The following table covers 10 point defects in crystals that contain tantalum and gives their density of states near the Fermi level, distance to the site's neighbours and change in volume per atom as calculated with r2SCAN+SOC in the unnamed code.

```
crystal    crystal structure                      defect  DOS within 0.4 eV of the Fermi level (states/eV per atom)  mean distance to neighbours (Å)  change in volume (%)
Ta4AlC3             P6_3/mmc                    12.5% Ti                                                       0.25                             2.20                 -1.24
TaNbN2                 P-6m2                     6.25% F                                                       0.20                             2.31                  0.96
TaC                rock salt  Bi-doped, cell of 54 atoms                                                       0.26                             2.33                  1.63
TaNb2C3                 P2/m  Ti-doped, cell of 24 atoms                                                       0.34                             2.22                 -0.63
TaW2Mo2C5               P3m1                    16.7% Mn                                                       0.26                             2.14                 -1.39
Zr2TaSiC4               P3m1  Ga-doped, cell of 32 atoms                                                       0.28                             2.17                  1.04
Ta15W                  Pm-3m  Zr-doped, cell of 32 atoms                                                       1.25                             2.94                  0.71
Ta                       bcc                     6.25% Y                                                       1.30                             2.98                  2.69
TaV2             cubic Laves  Sn-doped, cell of 24 atoms                                                       1.09                             3.03                  0.83
Ta2Si                 I4/mcm  Pt-doped, cell of 24 atoms                                                       0.51                             2.65                  1.39
```

Crystals with a higher density of states near the Fermi level mostly have a larger distance to the site's neighbours as well. Ga-doped Zr2TaSiC4 and TaNbN2 with 6.25% F go the other way. Ga-doped Zr2TaSiC4 has the higher density of states near the Fermi level, 0.28 states/eV per atom against 0.20 states/eV per atom, and still its distance to the site's neighbours is smaller, 2.17 Å against 2.31 Å. The 5 crystals that contain carbon have a mean density of states near the Fermi level of 0.28 states/eV per atom, the others 0.87 states/eV per atom. Ta with 6.25% Y has the highest density of states near the Fermi level in the table, at 1.30 states/eV per atom, and TaNbN2 with 6.25% F the lowest, at 0.20 states/eV per atom.